**Calculated minimum direct gap, ionisation energy and electron affinity of films that contain lithium**

We calculated the minimum direct gap, ionisation energy and electron affinity of 11 films that contain lithium with PBEsol. The calculations were run in GPAW. The results are in the table. The structures used here come from an earlier relaxation with PBE.

| crystal | crystal structure | film | minimum direct gap (eV) | ionisation energy (eV) | electron affinity (eV) |
|---|---|---|---|---|---|
| Li4Cl3F(10-10) | – | 14 Å, F at the surface | 5.700 | 7.0 | 1.341 |
| Li2BrCl(110) | P4/mmm | 21.4 Å | 5.340 | 6.7 | 1.413 |
| LiYNCl(11-20) | R3m | 3.5 Å | 2.114 | 3.7 | 1.627 |
| NaLiC2(100) | Imm2 | 6.1 Å | 3.348 | 5.0 | 1.733 |
| LiSi2N3(110) | Cmc2_1 | 4.6 Å | 3.448 | 5.2 | 1.990 |
| Li2SnN2(10-11) | P-3m1 | 10.1 Å | 1.455 | 3.9 | 2.682 |
| LiBeAs(100) | – | 9 Å, Li at the surface | 1.386 | 4.3 | 3.215 |
| LiCdAs(110) | half-Heusler | 4.5 Å | 1.043 | 4.4 | 3.308 |
| LiO2(001) | Pnnm | 5.3 Å | 0.380 | 4.6 | 4.258 |
| LiInO2(001) | I4_1/amd | 9.5 Å | 1.466 | 5.3 | 4.348 |
| LiNbS3(11-20) | R3c | 9.5 Å | 1.250 | 6.4 | 5.226 |

The minimum direct gap is largest for Li4Cl3F(10-10), at 5.700 eV. It is smallest for LiO2(001), at 0.380 eV. Crystals with a larger electron affinity mostly have a smaller minimum direct gap. This is a trend, not a strict rule. LiSi2N3(110) and LiYNCl(11-20) go against this trend. The electron affinity of LiSi2N3(110) is larger (1.990 eV against 1.627 eV). But its minimum direct gap is larger (3.448 eV against 2.114 eV). The 3 crystals that contain chlorine have a mean minimum direct gap of 4.385 eV. For the rest, the mean is 1.722 eV.